The table below lists the substitution energy and distance to the site's neighbours of 17 yttrium-doped crystals, all calculated with PBEsol in VASP.

| crystal | crystal structure | defect | substitution energy (eV) | mean distance to neighbours (Å) |
|---|---|---|---|---|
| LaPd2Sb2 | P4/nmm | Y-doped, cell of 30 atoms | 0.85 | 3.5270 |
| ZrCr2 | cubic Laves | Y-doped, cell of 24 atoms | 1.51 | 2.9857 |
| ScNi2 | cubic Laves | Y-doped, cell of 24 atoms | 0.34 | 2.9052 |
| Ti2AlNi2Sb | R3m | Y-doped, cell of 24 atoms | 0.59 | 2.8289 |
| Ba2ZnTeO6 | Fm-3m | Y-doped, cell of 30 atoms | -0.68 | 2.7627 |
| InCuSe2 | I-42d | Y-doped, cell of 32 atoms | -2.23 | 2.7145 |
| Zr3HfS8 | Pm | Y-doped, cell of 24 atoms | 0.28 | 2.7144 |
| ScP | rock salt | Y-doped, cell of 32 atoms | -0.03 | 2.7013 |
| LaNbO4 | C2/c | Y-doped, cell of 24 atoms | -0.05 | 2.3787 |
| BaH2 | Pnma | Y-doped, cell of 24 atoms | 0.38 | 2.3200 |
| ZrTiO4 | P2/c | Y-doped, cell of 24 atoms | 2.04 | 2.3157 |
| SrF2 | fluorite | Y-doped, cell of 24 atoms | 1.91 | 2.2938 |
| Zr3HfO8 | Pmm2 | Y-doped, cell of 24 atoms | 2.21 | 2.2483 |
| SnO2 | P4_2/mnm | Y-doped, cell of 24 atoms | -2.40 | 2.2048 |
| ScAlGa2N4 | P-42m | Y-doped, cell of 32 atoms | 0.98 | 2.1751 |
| SrTiO3 | I4/mcm | Y-doped, cell of 40 atoms | 2.85 | 2.1516 |
| MgZnO2 | Cm | Y-doped, cell of 36 atoms | -0.58 | 2.1341 |

We looked for a link between the substitution energy and the distance to the site's neighbours in this table and found none that is clear. Of the crystals in the table, Y-doped LaPd2Sb2 has the largest distance to the site's neighbours, 3.5270 Å, and Y-doped MgZnO2 has the smallest, 2.1341 Å.

Each defect is neutral, and its energy is taken with the pure elements as the source and sink of atoms.